### Gallium-doped crystals: substitution energy, change in volume per atom and distance to the site's neighbours

Listed below are 12 gallium-doped crystals with their substitution energy, change in volume per atom and distance to the site's neighbours, as computed with PBE in CP2K 2026.2.

```
crystal    crystal structure                                                                 defect  substitution energy (eV)  change in volume (%)  mean distance to neighbours (Å)
Sc3InN4                 Pmmm                                             Ga-doped, cell of 32 atoms                    -0.588                -1.664                            2.236
Li2AlInS4                I-4                                             Ga-doped, cell of 32 atoms                    -0.331                -1.660                            2.320
BaAlGe                 P-6m2  Ga-doped, +2.25% biaxial strain in the (0001) plane, cell of 24 atoms                    -0.199                -0.174                            2.600
CaAl2            cubic Laves                                             Ga-doped, cell of 24 atoms                    -0.187                -0.141                            2.847
GeSn             zinc blende                                             Ga-doped, cell of 32 atoms                    -0.092                -1.469                            2.528
SiGe5                     R3                                             Ga-doped, cell of 24 atoms                    -0.046                 0.527                            2.476
Ti2CuS4               spinel                                             Ga-doped, cell of 28 atoms                     0.068                 1.141                            2.308
SiGe                   P-6m2                                             Ga-doped, cell of 32 atoms                     0.228                 0.498                            2.422
Si2Ge                   P3m1                                             Ga-doped, cell of 24 atoms                     0.333                 0.709                            2.445
Si                   diamond                                             Ga-doped, cell of 32 atoms                     0.621                 0.532                            2.407
Si3Ge3N8                  Pm                                             Ga-doped, cell of 28 atoms                     0.701                 0.920                            1.896
Al4CuIr                 I422                                             Ga-doped, cell of 24 atoms                     2.256                 1.528                            2.668
```

The substitution energy is highest for Ga-doped Al4CuIr, at 2.256 eV, and lowest for Ga-doped Sc3InN4, at -0.588 eV. Where the change in volume per atom is larger, the substitution energy is mostly higher too. Contrary to this tendency, the substitution energy of Ga-doped Ti2CuS4 (0.068 eV) is lower than that of Ga-doped Si (0.621 eV), even though the change in volume per atom of Ga-doped Ti2CuS4 (1.141 %) is larger than that of Ga-doped Si (0.532 %). The pure elements serve as the reference for exchanged atoms in the defect energies, all defects being neutral.